## Calculated volume per atom, density and Fermi velocity of crystals of two elements

Calculated values (HISS+SOC, the unnamed code) of the volume per atom, density and Fermi velocity are tabulated for 7 crystals of two elements.

```
crystal  structure  volume per atom (Å³)  density (g/cm³)  mean Fermi velocity (×10⁵ m/s)
AuPb     NiAs type                24.833           13.513                            11.6
AuSn     NiAs type                22.521           11.638                            12.7
AuSi     NiAs type                17.519           10.666                            10.4
V3W         P4/mmm                13.731           10.178                             5.5
AlRu     CsCl type                13.007            8.174                             6.9
V3Mo        P4/mmm                13.531            7.632                             5.7
NbV3        P4/mmm                14.216            7.176                             4.5
```

Crystals with a larger volume per atom mostly have a higher density as well. NbV3 and AlRu run against this. NbV3 has the larger volume per atom (14.216 Å³ against 13.007 Å³), but its density, 7.176 g/cm³, is lower than the 8.174 g/cm³ of AlRu.

Density is the mean atomic mass divided by the volume per atom. With the mass in u and the volume in Å³, the quotient is multiplied by 1.6605 to give g/cm³. Split by whether they contain gold, the crystals give mean volumes per atom of 21.624 Å³ (3 crystals) and 13.621 Å³ (the rest).